Here are calculated values for 14 films that contain sulfur, covering electron affinity, ionisation energy, minimum direct gap and surface energy, obtained with PBEsol using VASP.

| crystal | crystal structure | film | electron affinity (eV) | ionisation energy (eV) | minimum direct gap (eV) | surface energy (J/m²) |
|---|---|---|---|---|---|---|
| Na4SeS(101) | P4/mmm | 3.8 Å | 1.8 | 4.0 | 2.185 | 0.26 |
| La2SO2(11-20) | P-3m1 | 6.0 Å | 1.8 | 4.0 | 2.373 | 1.00 |
| NaLuS2(11-20) | R-3m | 7.7 Å | 2.6 | 5.1 | 2.508 | 0.88 |
| CuAgS(100) | Cmcm | 3.9 Å | 3.0 | 5.4 | 2.472 | 0.34 |
| Zn4CdSeS4(11-20) | R3m | 3.9 Å | 3.5 | 6.0 | 2.521 | 0.36 |
| MgZnSeS(11-20) | P3m1 | 8.0 Å | 3.5 | 6.1 | 2.585 | 0.45 |
| Zn5SeS4(010) | Cm | 7.7 Å | 3.6 | 6.0 | 2.350 | 0.48 |
| Ga4CdAs4S(11-20) | R3m | 8.0 Å | 3.9 | 5.2 | 1.333 | 0.61 |
| Cd2SeS(11-20) | R-3m | 3.9 Å | 4.3 | 5.3 | 0.951 | 0.44 |
| GaInS2(100) | Pmn2_1 | 9.4 Å | 4.5 | 5.7 | 1.301 | 0.61 |
| CdHgSeS(11-20) | P3m1 | 8.5 Å | 4.6 | 5.8 | 1.216 | 0.24 |
| YNbSN2(11-20) | P-6m2 | 3.6 Å | 4.7 | 6.1 | 1.382 | 0.89 |
| In2SeS(100) | Pmn2_1 | 6.0 Å | 4.7 | 5.4 | 0.750 | 0.59 |
| TiSnS4(110) | Imma | 7.5 Å | 5.5 | 6.1 | 0.593 | 0.36 |

The minimum direct gap and the electron affinity broadly run against each other here: where the first is larger, the second is usually smaller. This does not hold for Zn4CdSeS4(11-20) and Na4SeS(101): the minimum direct gap of Zn4CdSeS4(11-20) is larger (2.521 eV compared with 2.185 eV), but its electron affinity is larger, 3.5 eV against 1.8 eV.

Looking at the minimum direct gap, the extremes are MgZnSeS(11-20) at 2.585 eV and TiSnS4(110) at 0.593 eV. La2SO2(11-20) and Zn5SeS4(010) have nearly the same minimum direct gap (2.373 eV and 2.350 eV), yet their electron affinity differs clearly, at 1.8 eV and 3.6 eV. Taking only the 3 crystals that contain zinc, the average minimum direct gap is 2.485 eV, compared with 1.551 eV for those that do not.